Below are 12 crystals of space group P2_1/m that contain nitrogen with their formation energy, mean nearest-neighbour distance and lattice parameter b. Each value was calculated in UPET 0.3.1 with PET-MAD-S 1.6+D3(BJ).

```
crystal,formation energy (eV/atom),mean nearest-neighbour distance (Å),b (Å)
Sc2InN3,-1.54,2.23,3.2122
HfTiN2Cl2,-2.01,2.19,3.3694
Hf2GeN4,-1.21,1.93,3.3515
GeSn2N4,0.06,1.92,3.3015
Ge2SnN4,-0.07,1.86,3.1782
HfSiGeN4,-1.04,1.81,3.1132
ZrSi2N4,-1.35,1.78,3.0555
HfSi2N4,-1.39,1.77,3.0436
Ge2SiN4,-0.61,1.77,3.0070
Si2GeN4,-0.99,1.74,2.9511
InB3P2N2,-0.06,1.72,3.0427
AlB3P2N2,-0.36,1.71,2.9738
```

Crystals with a larger lattice parameter b mostly have a larger mean nearest-neighbour distance as well. There are exceptions. The trend does not hold for Hf2GeN4 and Sc2InN3. Lattice parameter b: 3.3515 Å for Hf2GeN4, 3.2122 Å for Sc2InN3. Mean nearest-neighbour distance: 1.93 Å for Hf2GeN4, 2.23 Å for Sc2InN3. So Hf2GeN4 has the larger lattice parameter b, but its mean nearest-neighbour distance is smaller. The mean nearest-neighbour distance is largest for Sc2InN3 and smallest for AlB3P2N2. The values are 2.23 Å and 1.71 Å. Not all of these crystals may be possible to make. Calculations of this kind do not show this. Some exist only on paper.